The table lists 19 films with (10-11) faces that contain oxygen with their surface energy and mean nearest-neighbour distance. We calculate all values with MACE-MPA-0 in MACE 0.3.16.

| crystal | crystal structure | film | surface energy (J/m²) | mean nearest-neighbour distance (Å) |
|---|---|---|---|---|
| Ag2O(10-11) | CdI2 type | 12.1 Å | 0.576 | 2.32 |
| La2O3(10-11) | P-3m1 | 11.8 Å | 1.068 | 2.30 |
| Lu2O3(10-11) | P-3m1 | 10.9 Å | 1.668 | 2.10 |
| Ti3O2(10-11) | R-3c | 8.4 Å | 1.711 | 2.02 |
| ZnSnO3(10-11) | R-3 | 8.9 Å | 1.523 | 2.01 |
| Sc2O3(10-11) | R-3c | 8.8 Å | 1.656 | 2.00 |
| NaNbO3(10-11) | R-3 | 13.3 Å | 0.606 | 1.99 |
| TiO(10-11) | P-62m | 9.5 Å | 1.144 | 1.98 |
| SrTa2O6(10-11) | P-31m | 10.4 Å | 0.679 | 1.98 |
| LiNbO3(10-11) | R-3 | 17.3 Å | 0.667 | 1.93 |
| Ga2O3(10-11) | R-3c | 6.2 Å | 0.638 | 1.89 |
| Ti2O3(10-11) | R-3c | 4.2 Å | 1.230 | 1.88 |
| GeO2(10-11) | P3_121 | 3.4 Å | 1.062 | 1.88 |
| AlGaO3(10-11) | R-3 | 16.3 Å | 1.625 | 1.86 |
| MgGeO3(10-11) | R-3 | 8.2 Å | 1.533 | 1.85 |
| TiO2(10-11) | P3_121 | 7.8 Å | 0.313 | 1.82 |
| Al2O3(10-11) | R-3c | 6.0 Å | 1.096 | 1.82 |
| Rb2CO3(10-11) | P6_3/mcm | 4.1 Å | 0.143 | 1.81 |
| MgSiO3(10-11) | R-3 | 8.0 Å | 1.578 | 1.78 |

Compare the mean nearest-neighbour distance with the surface energy. No clear trend links them in this set. ZnSnO3(10-11) and NaNbO3(10-11) match closely in mean nearest-neighbour distance, at 2.01 Å and 1.99 Å. In surface energy they differ clearly, with 1.523 J/m² and 0.606 J/m².